Computed band gaps across crystals that contain nitrogen

We report the band gaps of 7 crystals that contain nitrogen, calculated at the PBE+D4 level with VASP 6.6.1. Mean atomic masses are taken from the chemical formulas rather than from the calculations.

| crystal | band gap (eV) | mean atomic mass (u) |
|---|---|---|
| Ba2ZnN2 (I4/mmm) | 0.49 | 73.6 |
| Ba2CaN2 (I4/mmm) | 0.00 | 68.6 |
| InN (wurtzite) | 0.00 | 64.4 |
| Li6Br3N (Fm-3m) | 2.28 | 29.5 |
| Si3N4 (Fd-3m) | 3.41 | 20.0 |
| AlBN2 (P3m1) | 4.19 | 16.5 |
| Li3N (P6_3/mmc) | 1.28 | 8.7 |

Crystals with a higher mean atomic mass tend to have a smaller band gap. Compare Si3N4 and Li3N: the mean atomic mass is higher for Si3N4 (20.0 u against 8.7 u), while the band gap of Si3N4 is larger (3.41 eV against 1.28 eV).

With PBE+D4, calculated band gaps tend to come out smaller than measured values.